Calculated density and volume per atom of crystals that contain cobalt

For this report I calculated the density and volume per atom of 17 crystals that contain cobalt, using MACE-MPA-0 in MACE 0.3.16, and the results are gathered in the table below.

```
crystal      structure  density (g/cm³)  volume per atom (Å³)
ZnCoTe2          P-4m2             5.83                  27.0
Mg6CoNi2            P2             3.43                  17.3
Ta2Co           I4/mcm            14.91                  15.6
TiGa5Co         P4/mmm             7.10                  15.2
NbCoPtSi2        I-4m2             9.75                  13.7
Ta2Co3IrRu2       C2/m            14.12                  13.7
Al2Co3Pt3         Fmmm            12.56                  13.5
CoIrRu2         I4/mmm            14.10                  13.3
CoNi4Si10       I4/mmm             4.77                  13.3
CoRu3             Imm2            11.46                  13.1
Sr3Co2O6          R-3c             5.52                  13.0
CoIrSiGe          P2_1            11.35                  12.9
CoNiRu2           Pmmm            10.68                  12.4
Fe2Co2NiPd      P4/mmm             8.92                  12.2
Al6CoNi5          P2/m             5.96                  11.9
GaCoNiCu         F-43m             8.84                  11.8
FeCo              C2/m             8.21                  11.6
```

No clear trend links the density to the volume per atom in this set of results. Density is related to the other two quantities simply: it is the mean atomic mass over the volume per atom. Taking the mass in u and the volume in Å³, a factor of 1.6605 converts the ratio to g/cm³. Sr3Co2O6 (volume per atom 13.0 Å³) and CoIrSiGe (volume per atom 12.9 Å³) are nearly identical in volume per atom but not in density, which is 5.52 g/cm³ and 11.35 g/cm³ respectively. Looking at the volume per atom, the two ends of the range are ZnCoTe2 at 27.0 Å³ and FeCo at 11.6 Å³.